Table of mean nearest-neighbour distance and density for crystals of three elements

Each row holds one of 14 crystals of three elements. The columns give mean nearest-neighbour distance and density. The values come from calculations with PET-OMat-S in UPET 0.3.1.

```
crystal	mean nearest-neighbour distance (Å)	density (g/cm³)
SrAl3Ga (Cccm)	2.803	3.55
MgZnF4 (P-42_1m)	2.028	3.89
Mg4CBr4 (I4/mmm)	2.589	3.91
ZrSi3O8 (C2/m)	1.822	4.58
Si3Sn2C5 (P3m1)	1.962	4.95
Cd3SnS4 (Cmmm)	2.763	5.55
HfSnS4 (Pc)	2.560	5.69
Na2IrO3 (C2/m)	2.142	6.77
PdMoSi (half-Heusler)	2.560	7.41
ZnWO4 (P2/c)	1.918	7.50
Fe2TeSe (R-3m)	2.460	8.02
MnFeNi (I4mm)	2.477	8.29
MnCo2Ni2 (R-3m)	2.480	8.89
NiPtRu2 (C2/m)	2.617	13.96
```

The mean nearest-neighbour distance ranges from 1.822 Å for ZrSi3O8 to 2.803 Å for SrAl3Ga. Across this table, knowing the mean nearest-neighbour distance of a crystal says little about its density. The crystals Mg4CBr4 and NiPtRu2 have nearly the same mean nearest-neighbour distance, 2.589 Å and 2.617 Å. Their density differs clearly, with 3.91 g/cm³ for Mg4CBr4 and 13.96 g/cm³ for NiPtRu2.